# Computed values of mean nearest-neighbour distance and work function for films that contain bismuth

Calculations with PBE in GPAW yield the mean nearest-neighbour distance and work function of 17 films that contain bismuth, which the table collects.

```
crystal	crystal structure	film	mean nearest-neighbour distance (Å)	work function (eV)
PtBiTe(001)	P2_13	13.5 Å	2.74	4.32
YPtBi(110)	half-Heusler	7.2 Å	2.84	3.71
MgRh2Bi(10-10)	–	7 Å, Mg at the surface	2.68	3.83
GaInBi2(11-20)	R-3m	8.5 Å	3.00	4.18
Au3Sn8Bi4(001)	–	10 Å, Bi at the surface	2.85	3.88
ZrInCuBi(100)	P4/nmm	4.2 Å	2.75	4.38
CuBiSeO(100)	P4/nmm	5.9 Å	2.32	3.97
AgAuBi(111)	–	8 Å, Ag at the surface	2.92	4.54
InBi(100)	P4/nmm	12.4 Å	3.22	3.98
VMnBi2(11-20)	P-3m1	4.2 Å	2.81	4.65
RhBi(10-10)	–	7 Å, Bi at the surface	2.72	4.27
Rh2SnBi(10-10)	–	7 Å, Sn at the surface	2.69	4.20
Bi3Sb(010)	Cm	6.8 Å	2.95	4.02
NaBi(110)	P4/mmm	7.3 Å	3.41	3.79
In2Bi(11-20)	P6_3/mmc	11.0 Å	3.23	3.99
MnBi(10-10)	NiAs type	14.9 Å	2.82	4.29
Li3YBi2(10-10)	P-3m1	12.1 Å	2.86	3.70
```

The table shows no clear relation between mean nearest-neighbour distance and work function. Similar mean nearest-neighbour distances, 2.84 Å and 2.81 Å, go with clearly different work functions in YPtBi(110) and VMnBi2(11-20): 3.71 eV and 4.65 eV. Of the crystals in the table, VMnBi2(11-20) has the largest work function, 4.65 eV, and Li3YBi2(10-10) the smallest work function, 3.70 eV.